Calculations with CHGNet 0.3.0+D3(BJ) in the chgnet package supply the density and mean nearest-neighbour distance of 10 crystals that contain tellurium, which the following table sets side by side. The mean atomic mass does not come from the calculations. It follows directly from the chemical formula.

```
crystal       structure  density (g/cm³)  mean atomic mass (u)  mean nearest-neighbour distance (Å)
Ga4TeSe2S           R3m             5.18                    75                                2.451
Cd2TeS            P-4m2             5.36                    96                                2.627
GaTe              P-6m2             5.52                    99                                2.547
ZnTe        zinc blende             5.67                    96                                2.638
ZrHfTeSeS2           Pm             6.16                    90                                2.609
HfSn3Te8          P-3m1             7.16                   130                                2.918
BiSbTe3            C2/m             7.26                   143                                3.040
BiSbTe3             R3m             7.29                   143                                3.057
MnBi2Te4           R-3m             7.73                   140                                2.948
Bi2TeI             R-3m             7.80                   168                                3.119
```

Bi2TeI has the largest mean nearest-neighbour distance in the table, 3.119 Å, while Ga4TeSe2S has the smallest, 2.451 Å. Crystals with a higher mean atomic mass mostly have a larger mean nearest-neighbour distance as well. With a mean atomic mass of 99 u, GaTe outranks Cd2TeS at 96 u. Its mean nearest-neighbour distance, however, comes out smaller: 2.547 Å for GaTe against 2.627 Å for Cd2TeS.